## Calculated electron affinity, mean nearest-neighbour distance, ionisation energy and minimum direct gap for sheets that contain tellurium

Listed below are 6 sheets that contain tellurium. Their electron affinity, mean nearest-neighbour distance, ionisation energy and minimum direct gap were calculated in VASP 6.6.1 with revTPSS.

| crystal | electron affinity (eV) | mean nearest-neighbour distance (Å) | ionisation energy (eV) | minimum direct gap (eV) |
|---|---|---|---|---|
| PbBi2Te4 | 4.36 | 3.13 | 5.48 | 1.347 |
| WMoTe4 | 3.62 | 2.71 | 4.83 | 1.211 |
| Bi2Te3 | 4.37 | 3.10 | 5.48 | 1.378 |
| GeBi2Te4 | 4.18 | 3.02 | 5.22 | 1.251 |
| InTe | 3.77 | 2.82 | 5.54 | 1.835 |
| Ge2Bi2Te5 | 4.15 | 3.01 | 5.08 | 1.022 |

On the whole, the larger the mean nearest-neighbour distance, the larger the electron affinity. PbBi2Te4 and Bi2Te3 go against this. PbBi2Te4 has the larger mean nearest-neighbour distance (3.13 Å against 3.10 Å) but a smaller electron affinity (4.36 eV against 4.37 eV). The largest electron affinity belongs to Bi2Te3 at 4.37 eV, the smallest electron affinity to WMoTe4 at 3.62 eV.